## Data set on crystals that contain tantalum: density, transverse speed of sound and shear modulus

The table below lists the density, transverse speed of sound and shear modulus of 10 crystals that contain tantalum, as calculated with MACE-MPA-0 in MACE.

| crystal | density (g/cm³) | transverse speed of sound (km/s) | shear modulus (GPa) |
|---|---|---|---|
| TaNbTl6Se8 (P-43m) | 7.1 | 1.006 | 7 |
| ScTaSn2O6 (Amm2) | 6.4 | 2.191 | 31 |
| TaNbV2Ni12 (Fmm2) | 9.4 | 3.004 | 85 |
| TaFeO4 (I-4m2) | 6.5 | 3.091 | 62 |
| TaNbAl4 (Imma) | 6.6 | 3.247 | 69 |
| Li4TaNb3O12 (R3) | 5.1 | 3.332 | 57 |
| Sr2ZrTaO6 (P4/mmm) | 6.4 | 3.448 | 76 |
| Ta2Mo2Si5Ge3 (Amm2) | 8.7 | 3.980 | 137 |
| HfTaC2 (P2/m) | 13.5 | 4.133 | 231 |
| Ta2Nb3C5 (C2/m) | 10.3 | 4.361 | 195 |

The shear moduli roughly follow the transverse speeds of sound, with the higher shear moduli found mostly among the crystals of higher transverse speed of sound. A counterexample is Li4TaNb3O12, whose transverse speed of sound (3.332 km/s) is higher than that of TaNbV2Ni12 (3.004 km/s) but whose shear modulus (57 GPa) is lower than the value for TaNbV2Ni12 (85 GPa). Of the crystals listed, Ta2Nb3C5 has the highest transverse speed of sound, 4.361 km/s, and TaNbTl6Se8 has the lowest transverse speed of sound, 1.006 km/s.